For 9 crystals of space group I4mm that contain oxygen, the table gives the band gap, volume per atom and maximum zone-centre phonon frequency without LO shift as calculated with r2SCAN in the unnamed plane-wave code.

| crystal | band gap (eV) | volume per atom (Å³) | max. phonon at Γ, no LO shift (cm⁻¹) |
|---|---|---|---|
| WSnO5 | 2.66 | 18.491 | 1040 |
| TaSbO5 | 2.64 | 18.344 | 1021 |
| KNa2AuO2 | 2.44 | 18.150 | 586 |
| BaPb3O4 | 2.30 | 21.384 | 466 |
| HfTiGe2O6 | 1.87 | 13.226 | 867 |
| HfTiSn2O6 | 1.82 | 13.697 | 831 |
| Ca4BiAsO | 1.45 | 24.841 | 362 |
| GePb3O4 | 1.43 | 19.181 | 519 |
| SnPb3O4 | 1.35 | 20.314 | 503 |

Most crystals that have a higher maximum zone-centre phonon frequency without LO shift show a smaller volume per atom. Compare WSnO5 with HfTiSn2O6: WSnO5 has the higher maximum zone-centre phonon frequency without LO shift, 1040 cm⁻¹ against 831 cm⁻¹, while its volume per atom of 18.491 Å³ is larger than the 13.697 Å³ of HfTiSn2O6. Of all crystals in the table, Ca4BiAsO has the largest volume per atom (24.841 Å³) and HfTiGe2O6 the smallest (13.226 Å³).